Using the unnamed code with r2SCAN+D3(BJ)-ATM, we computed the volume per atom and density for a set of 11 crystals that contain gallium, listed in the table that follows. The column with the mean atomic mass needs no calculation, since it follows from the chemical formula.

```
crystal,structure,volume per atom (Å³),density (g/cm³),mean atomic mass (u)
ScAlGa2O6,Cm,10.711,4.77,30.74
ScGaO3,R3c,10.534,5.13,32.54
AlGa4InN6,Cm,11.752,5.94,42.06
GaS,R3m,21.686,3.90,50.89
LiGa3,Cu3Au type,15.708,5.71,54.03
LuGaO3,R-3c,10.655,9.12,58.54
GaAlAs2,P-4m2,22.576,4.53,61.64
Ga2CuPSe2,I-4m2,21.029,5.16,65.32
GaTlCu2S4,I-42m,20.098,5.47,66.18
GaIn3SbAs3,Amm2,28.354,5.57,95.09
GaAuSe2,I-42d,24.252,7.27,106.16
```

As a rule, though not without exceptions, a crystal with a higher mean atomic mass in this table also has a larger volume per atom. Compare LuGaO3 with AlGa4InN6: the mean atomic mass is higher for LuGaO3 (58.54 u against 42.06 u), while the volume per atom is smaller (10.655 Å³ against 11.752 Å³).

The mean volume per atom is 10.633 Å³ among the 3 crystals that contain oxygen and 20.682 Å³ among the rest. At the top of the range, the volume per atom of GaIn3SbAs3 is largest, at 28.354 Å³. At the bottom sits ScGaO3, with 10.534 Å³.